Listed here are 14 crystals that contain cadmium together with their volume per atom and density. The calculations used SevenNet-0+D3(BJ) as implemented in SevenNet 0.13.0. The column of mean atomic mass is taken from the formulas alone.

| crystal | structure | mean atomic mass (u) | volume per atom (Å³) | density (g/cm³) |
|---|---|---|---|---|
| MgCdHg2Te4 | Pc | 131 | 34.6 | 6.30 |
| ZnCd2Te3 | Imm2 | 112 | 32.4 | 5.76 |
| MgZnCdTe3 | P3m1 | 97 | 31.9 | 5.08 |
| Cd2PCl | P3m1 | 73 | 28.1 | 4.30 |
| Zn3CdSe2S2 | Cmm2 | 66 | 22.4 | 4.91 |
| CdZnS2 | P3m1 | 60 | 22.2 | 4.51 |
| CdSnO2 | I4mm | 66 | 17.9 | 6.09 |
| CdO | zinc blende | 64 | 16.7 | 6.40 |
| CdO | wurtzite | 64 | 16.6 | 6.41 |
| KCdHCO3 | P-6m2 | 30 | 13.9 | 3.62 |
| In2Cd2O5 | P-3m1 | 59 | 13.5 | 7.31 |
| MgCdSn2O6 | R3 | 47 | 12.3 | 6.34 |
| CdH2O2 | P3m1 | 29 | 10.8 | 4.52 |
| MgCdH4O4 | C2/m | 20 | 9.0 | 3.76 |

At the top of the range in volume per atom stands MgCdHg2Te4 with 34.6 Å³. At the bottom stands MgCdH4O4 with 9.0 Å³. On the whole, mean atomic mass follows volume per atom: where the volume per atom is larger, the mean atomic mass tends to be higher. The trend does not hold for CdZnS2 and CdO (zinc blende). Although the volume per atom of CdZnS2 is larger (22.2 Å³ versus 16.7 Å³), its mean atomic mass is lower (60 u versus 64 u). Averaged over the 3 crystals that contain tellurium, the volume per atom is 33.0 Å³. The remaining crystals average 16.7 Å³.

Such calculations leave open whether all of these crystals can be made, since some exist only on paper.